For 10 sheets that contain sulfur, the density of states near the Fermi level and work function were calculated with LDA, using GPAW 26.7.0, and are listed below. All calculations start from structures relaxed earlier with PBE+D3(BJ).

| crystal | form | DOS within 0.2 eV of the Fermi level (states/eV per atom) | work function (eV) |
|---|---|---|---|
| Cr2SeS2 | turned 180°, S over Cr | 0.76 | 5.22 |
| MnS2 | parallel, S over S | 0.44 | 5.96 |
| Ta2SiS2 | parallel, S over Si | 0.36 | 5.35 |
| HfMoS4 | 2 layers | 0.53 | 6.48 |
| VS2 | parallel, S over a deeper S | 0.70 | 5.77 |
| ReMoSe2S2 | single layer | 0.49 | 4.62 |
| ReWS4 | 2 layers | 0.47 | 4.52 |
| Nb2PdS6 | single layer | 0.16 | 5.92 |
| NbS2 | 3 layers | 0.83 | 6.43 |
| Sn2Pb2Se3S3 | single layer | 0.58 | 5.60 |

No consistent trend connects the density of states near the Fermi level with the work function here. Averaged over the 3 crystals that contain selenium, the work function is 5.15 eV. For the remaining crystals it is 5.78 eV. In the table, the work function of HfMoS4 (6.48 eV) is the largest, and that of ReWS4 (4.52 eV) the smallest.